Table of band gap, electron affinity and ionisation energy: films with (010) faces

Below are the band gap, electron affinity and ionisation energy of 17 films with (010) faces, as calculated using PBEsol in GPAW 26.7.0. The geometries used here are those obtained from an earlier relaxation with LDA.

<table>
<tr><th>crystal</th><th>crystal structure</th><th>film</th><th>band gap (eV)</th><th>electron affinity (eV)</th><th>ionisation energy (eV)</th></tr>
<tr><td>SiSe2O6(010)</td><td>P2_1/c</td><td>6.5 Å</td><td>2.5</td><td>4.479</td><td>7.01</td></tr>
<tr><td>Si2N2O(010)</td><td>Cmc2_1</td><td>11.0 Å</td><td>3.3</td><td>3.106</td><td>6.36</td></tr>
<tr><td>Si2GeN4(010)</td><td>P2_1/m</td><td>5.9 Å</td><td>1.7</td><td>4.332</td><td>5.99</td></tr>
<tr><td>ZrPbS3(010)</td><td>Pnma</td><td>7.4 Å</td><td>1.5</td><td>4.366</td><td>5.91</td></tr>
<tr><td>HfSnS3(010)</td><td>Pnma</td><td>5.5 Å</td><td>1.5</td><td>4.136</td><td>5.66</td></tr>
<tr><td>Ta2O5(010)</td><td>Cmmm</td><td>6.4 Å</td><td>1.7</td><td>3.950</td><td>5.64</td></tr>
<tr><td>Li3Zn2SbO6(010)</td><td>C2/m</td><td>13.4 Å</td><td>2.5</td><td>3.095</td><td>5.59</td></tr>
<tr><td>Ga3AlAs4(010)</td><td>Cm</td><td>9.9 Å</td><td>1.3</td><td>3.833</td><td>5.15</td></tr>
<tr><td>ZnCd2Te2Se(010)</td><td>Imm2</td><td>10.9 Å</td><td>1.1</td><td>4.013</td><td>5.13</td></tr>
<tr><td>Al3GaSbAs3(010)</td><td>Cm</td><td>10.2 Å</td><td>0.6</td><td>4.524</td><td>5.09</td></tr>
<tr><td>ZnHg2Te2S(010)</td><td>–</td><td>13 Å, S at the surface</td><td>0.3</td><td>4.781</td><td>5.09</td></tr>
<tr><td>ZnHg2Te2Se(010)</td><td>–</td><td>13 Å, Se at the surface</td><td>0.5</td><td>4.510</td><td>5.01</td></tr>
<tr><td>ZnHg2Te3(010)</td><td>–</td><td>13 Å, Te at the surface</td><td>0.7</td><td>4.107</td><td>4.83</td></tr>
<tr><td>Sb4Te3S3(010)</td><td>C2/m</td><td>8.2 Å</td><td>0.8</td><td>3.937</td><td>4.69</td></tr>
<tr><td>Ge2Sb2Se5(010)</td><td>Cm</td><td>11.2 Å</td><td>0.5</td><td>4.018</td><td>4.49</td></tr>
<tr><td>ScInCu2O4(010)</td><td>C2/m</td><td>8.1 Å</td><td>0.8</td><td>3.479</td><td>4.31</td></tr>
<tr><td>SrLiSb(010)</td><td>Pnma</td><td>7.1 Å</td><td>1.2</td><td>2.137</td><td>3.30</td></tr>
</table>

Crystals whose band gap is larger mostly show a higher ionisation energy as well. SrLiSb(010) and ZnHg2Te2S(010) are an exception: the band gap of SrLiSb(010) is larger (1.2 eV against 0.3 eV), but its ionisation energy of 3.30 eV is lower than that of ZnHg2Te2S(010) (5.09 eV). Averaged over the 3 crystals that contain silicon, the ionisation energy is 6.45 eV. For the others the mean is 4.99 eV. Of the crystals listed, SiSe2O6(010) has the highest ionisation energy (7.01 eV) and SrLiSb(010) the lowest (3.30 eV).